VASP 6.6.1 calculations with LDA gave the band gaps of the 8 crystals of space group I4_1/amd set out in the table. The geometries used here come from an earlier relaxation with PBE. The mean atomic mass is not a calculated result. It follows directly from the formula.

```
crystal  band gap (eV)  mean atomic mass (u)
Si                0.00                    28
MnFeO2            0.00                    36
Sn                0.00                   119
TaBiO4            2.81                    76
WPbO4             3.63                    76
HfO2              4.19                    70
CaWO4             4.27                    48
SrWO4             4.41                    56
```

The 3 crystals that contain tungsten have a mean band gap of 4.10 eV, against 1.40 eV for the others. No obvious pattern links the mean atomic mass of these crystals to their band gap.